For 6 point defects in crystals that contain oxygen, the maximum gap near the Fermi level, maximum atomic spin moment and change in volume per atom were computed with VASP 6.6.1 using PBEsol. The values are collected in the table below.

| crystal | crystal structure | defect | max. gap near the Fermi level (eV) | max. spin moment of an atom (μB) | change in volume (%) |
|---|---|---|---|---|---|
| LuAlO3 | R3c | 12.5% Cd | 4.1 | 0.094 | 5.76 |
| AlGaO3 | C2/m | Zn-doped, cell of 30 atoms | 3.3 | 0.129 | 0.81 |
| Ga2O3 | R-3c | 12.5% Cd | 2.0 | 0.153 | 4.41 |
| Mg4ZnO5 | C2/m | 25% Li | 3.9 | 0.271 | -1.80 |
| Na3BiO4 | P2/c | Sn-doped, cell of 32 atoms | 1.6 | 0.307 | -0.85 |
| LiIO3 | P6_3 | Co-doped, cell of 30 atoms | 1.8 | 1.845 | 0.25 |

Where the maximum gap near the Fermi level is larger, the maximum atomic spin moment is usually smaller. The tendency is not without exceptions. Thus Mg4ZnO5 with 25% Li has a larger maximum gap near the Fermi level than Zn-doped AlGaO3 (3.9 eV against 3.3 eV), yet its maximum atomic spin moment is larger: 0.271 μB compared with 0.129 μB.